Density and volume per atom in a set of crystals of space group P-3m1

Here are 7 crystals of space group P-3m1. The columns show density and volume per atom. These are calculated values. The method is PBE, and the program is VASP. The mean atomic mass is known from the formula alone. The calculations do not produce it.

| crystal | density (g/cm³) | volume per atom (Å³) | mean atomic mass (u) |
|---|---|---|---|
| Li3B2H | 1.5 | 8.2 | 7.24 |
| AlH2 | 1.9 | 8.3 | 9.67 |
| BeGe | 4.4 | 15.3 | 40.82 |
| Pd3S2 | 7.9 | 16.2 | 76.68 |
| Hf3Ta2F | 13.7 | 18.4 | 152.73 |
| Na3F2 | 1.5 | 24.3 | 21.39 |
| Sn3S2 | 5.6 | 25.1 | 84.05 |

There is a trend here. Where the mean atomic mass is higher, the volume per atom is mostly larger as well. Not every pair fits. Pd3S2 has the higher mean atomic mass, 76.68 u compared with 21.39 u for Na3F2. Its volume per atom, 16.2 Å³, is smaller than the 24.3 Å³ of Na3F2. Among these crystals, Sn3S2 has the largest volume per atom. Li3B2H has the smallest one.